Worked example on crystals with the half-Heusler structure that contain germanium: mean nearest-neighbour distance and minimum optical phonon frequency

In the table, 7 crystals with the half-Heusler structure that contain germanium appear with their mean nearest-neighbour distance and minimum optical phonon frequency. Each value was calculated with PET-MAD-S 1.6 in UPET.

| crystal | mean nearest-neighbour distance (Å) | min. optical phonon at Γ (cm⁻¹) |
|---|---|---|
| TiPtGe | 2.5759 | 206.96 |
| TaIrGe | 2.5960 | 175.79 |
| HfPtGe | 2.6507 | 166.56 |
| ZrPtGe | 2.6733 | 179.35 |
| YPdGe | 2.7687 | 129.97 |
| ScHgGe | 2.7941 | 137.93 |
| ScInGe | 2.8699 | 23.70 |

Of all entries, ScInGe had the largest mean nearest-neighbour distance (2.8699 Å) and TiPtGe the smallest mean nearest-neighbour distance (2.5759 Å). On the whole, the mean nearest-neighbour distance was smaller where the minimum optical phonon frequency was higher. Comparing ZrPtGe with TaIrGe gave a counterexample. The minimum optical phonon frequency of ZrPtGe, 179.35 cm⁻¹, was higher than that of TaIrGe, 175.79 cm⁻¹, whereas its mean nearest-neighbour distance, 2.6733 Å, was larger than the 2.5960 Å found for TaIrGe. With only one element exchanged for its heavier group partner at each step, the mean nearest-neighbour distance did not move consistently: TiPtGe 2.5759 Å, ZrPtGe 2.6733 Å, HfPtGe 2.6507 Å.